The table lists effective hole mass and volume per atom for 8 crystals that contain aluminium, all calculated with revPBE+D3(BJ) in GPAW 26.7.0.

| crystal | structure | hole mass (mₑ) | volume per atom (Å³) |
|---|---|---|---|
| Al2GaSb3 | P3m1 | 0.1 | 28.5 |
| Al3InN4 | P3m1 | 0.7 | 11.6 |
| Al2GaP3 | P3m1 | 0.3 | 20.1 |
| Al2SeS | P-6m2 | 0.5 | 22.2 |
| Al4Se3S | P3m1 | 0.4 | 23.0 |
| Al2GaAs3 | P3m1 | 0.2 | 22.6 |
| AlH3 | R-3c | 1.1 | 7.6 |
| Al4SeS3 | P3m1 | 0.5 | 21.5 |

The largest effective hole mass was found for AlH3, at 1.1 mₑ. The smallest effective hole mass was that of Al2GaSb3, at 0.1 mₑ. Where the effective hole mass was larger, the volume per atom was mostly smaller.

Al2SeS and Al2GaP3 did not fit the tendency. Al2SeS had the larger effective hole mass, 0.5 mₑ against 0.3 mₑ, and still the larger volume per atom, 22.2 Å³ against 20.1 Å³. Down the group (Al2GaP3 0.3 mₑ, Al2GaAs3 0.2 mₑ, Al2GaSb3 0.1 mₑ), the effective hole mass went down step by step. Of the crystals listed, 3 contain gallium. Their mean effective hole mass was 0.2 mₑ, that of the others 0.6 mₑ.